Below we give the lattice parameter a and Fermi velocity for 12 crystals of space group F-43m, as calculated with LDA in GPAW. The mean atomic mass column reflects the composition only and is not a result of the calculations. Whether all of these crystals can be prepared remains open from such calculations, since some exist only on paper.

```
crystal   mean atomic mass (u)  a (Å)  mean Fermi velocity (×10⁵ m/s)
Li2InAu                   81.4   6.36                           10.84
Li2InAg                   59.1   6.38                           10.56
Cd2AgSn                  112.8   6.89                           10.49
LiZnPtSn                  96.5   6.23                            9.96
LiMgPdSn                  64.1   6.35                            9.88
Li2InPd                   58.8   6.23                            8.98
Li2GaIr                   69.0   5.88                            8.61
TiTaRuW                  128.4   6.20                            4.88
TaAlCuPt                 116.6   6.14                            4.79
InCoCuAu                 108.6   6.08                            4.48
AlAgRhRu                  84.7   6.06                            2.94
TiAlCuW                   80.6   6.08                            2.28
```

A higher Fermi velocity mostly goes with a larger lattice parameter a in this set. The trend does not hold for Li2GaIr and InCoCuAu. Although the Fermi velocity of Li2GaIr is higher (8.61 ×10⁵ m/s against 4.48 ×10⁵ m/s), its lattice parameter a is smaller (5.88 Å against 6.08 Å). We split the table into the 3 crystals that contain aluminium and the others. Their mean Fermi velocity is 3.34 ×10⁵ m/s and 8.74 ×10⁵ m/s, respectively.